What follows is a table of 8 crystals that contain bismuth with their mean nearest-neighbour distance and formation energy. None of the values is measured. All were calculated at the PBEsol level using the unnamed plane-wave code.

| crystal | mean nearest-neighbour distance (Å) | formation energy (eV/atom) |
|---|---|---|
| GaInBiSb (R3m) | 2.7540 | 0.0145 |
| GeBi2Te2S2 (I-4m2) | 2.8647 | -0.0643 |
| Bi2Se (P-3m1) | 3.0088 | -0.1662 |
| MgAuBi (P4/nmm) | 2.8537 | -0.2342 |
| VBiSe4 (Cmcm) | 2.3444 | -0.2872 |
| ScGeBiTe2S2 (Imm2) | 2.5875 | -0.5699 |
| Bi4IBr3O4 (Pm) | 2.4859 | -1.1178 |
| K2TaBiO6 (P4/mmm) | 2.1766 | -1.9175 |

As a rule, though not a strict one, the crystals with a higher formation energy are also those with a larger mean nearest-neighbour distance. The tendency does not always hold. For GaInBiSb the formation energy is 0.0145 eV/atom, for Bi2Se it is -0.1662 eV/atom. The mean nearest-neighbour distance of GaInBiSb is 2.7540 Å, which is smaller than the 3.0088 Å of Bi2Se. Of all the crystals listed, GaInBiSb has the highest formation energy (0.0145 eV/atom) and K2TaBiO6 the lowest (-1.9175 eV/atom).